We report the calculated shear modulus, formation energy and minimum optical phonon frequency of 14 crystals of space group Pmn2_1. All values come from PET-OMAD-S runs in UPET.

```
crystal	shear modulus (GPa)	formation energy (eV/atom)	min. optical phonon at Γ (cm⁻¹)
ScVSi2	84	-0.664	163.80
TiMoN	121	-1.087	157.48
HfVB2	170	-0.755	149.32
HfNbB2	156	-0.828	145.89
WMoC	136	-0.145	121.81
HfTiN	110	-1.410	111.37
Sc2Ru2SiGe	47	-0.848	101.16
Al3AsP2	40	-0.520	74.73
InPd2Ge	38	-0.511	68.63
InPd2Bi	29	-0.411	61.79
PtIrSi2	87	-0.770	58.77
AuIrGe2	47	-0.142	48.44
In2AsP	27	-0.198	48.15
Zn2GaAgS4	27	-0.671	45.21
```

A higher shear modulus mostly goes with a higher minimum optical phonon frequency. The trend does not hold for WMoC and ScVSi2. Although the shear modulus of WMoC is higher (136 GPa versus 84 GPa), its minimum optical phonon frequency, 121.81 cm⁻¹, is lower than that of ScVSi2, 163.80 cm⁻¹.